### Calculated minimum optical phonon frequency, lattice parameter a and formation energy: crystals of space group P6_3mc

The table below collects the minimum optical phonon frequency, lattice parameter a and formation energy for 12 crystals of space group P6_3mc, computed with LDA in GPAW 26.7.0. As for the mean atomic mass, that's read straight off the formula rather than computed.

```
crystal  min. optical phonon at Γ (cm⁻¹)  a (Å)  mean atomic mass (u)  formation energy (eV/atom)
KSnBi                              29.41  4.429                 122.3                       -0.30
HgS                                22.31  4.118                 116.3                       -0.28
GaInSe2                            18.55  3.832                  85.6                       -0.50
GaInSeS                            19.96  3.760                  73.9                       -0.57
NaSnAs                             35.46  3.960                  72.2                       -0.32
TaGeC2                             47.99  3.254                  69.4                        0.39
KSnP                               43.19  3.928                  62.9                       -0.41
TaSiC2                             65.18  3.181                  58.3                        0.10
NaCdP                              31.83  4.267                  55.5                       -0.26
ZnS                                57.07  3.735                  48.7                       -0.91
NbSiC2                             68.64  3.161                  36.3                        0.13
TiSiC2                            106.46  3.203                  25.0                       -0.08
```

Of all the crystals here, TiSiC2 gives the highest minimum optical phonon frequency, 106.46 cm⁻¹, and GaInSe2 the lowest minimum optical phonon frequency, 18.55 cm⁻¹. Broadly, crystals with a higher minimum optical phonon frequency have a lower mean atomic mass, though not every pair follows this. Take TaGeC2 and NaCdP, though. The minimum optical phonon frequency of TaGeC2 is higher, 47.99 cm⁻¹ to 31.83 cm⁻¹, but its mean atomic mass, at 69.4 u, is higher than the 55.5 u of NaCdP. If you put KSnBi next to GaInSe2, you see the tendency fail again. The minimum optical phonon frequency of KSnBi is higher (29.41 cm⁻¹ against 18.55 cm⁻¹), but its mean atomic mass (122.3 u) is higher than that of GaInSe2 (85.6 u). Averaging the minimum optical phonon frequency over the 3 crystals that contain silicon gives 80.09 cm⁻¹. Over the others it gives 33.97 cm⁻¹.